# Crystals that contain tellurium: minimum direct gap, effective electron mass, formation energy and volume per atom

The table below lists the minimum direct gap, effective electron mass, formation energy and volume per atom of 7 crystals that contain tellurium, all calculated with LDA in CP2K 2026.2.

| crystal | minimum direct gap (eV) | electron mass (mₑ) | formation energy (eV/atom) | volume per atom (Å³) |
|---|---|---|---|---|
| NaLaTe2 (R-3m) | 1.945 | 0.39 | -1.39 | 32.585 |
| KLaTe2 (R-3m) | 1.806 | 0.41 | -1.50 | 36.245 |
| Mg2Zn2CdTe5 (I-4m2) | 1.362 | 0.11 | -0.55 | 30.763 |
| Zn6Te2SeS3 (Pmm2) | 1.075 | 0.12 | -0.68 | 21.902 |
| Zn4Te3Se (P-43m) | 1.072 | 0.09 | -0.47 | 25.908 |
| Sc2Ge2Te5 (P-3m1) | 0.653 | 0.44 | -0.71 | 27.125 |
| MgZn3Te2Se2 (P3m1) | 0.332 | 0.08 | -0.59 | 25.653 |

There is a general tendency for the volume per atom to be larger where the minimum direct gap is larger. One exception concerns Zn6Te2SeS3 and Sc2Ge2Te5. The minimum direct gap is larger for Zn6Te2SeS3 (1.075 eV) than for Sc2Ge2Te5 (0.653 eV), while the volume per atom of Zn6Te2SeS3, at 21.902 Å³, is smaller than that of Sc2Ge2Te5, at 27.125 Å³.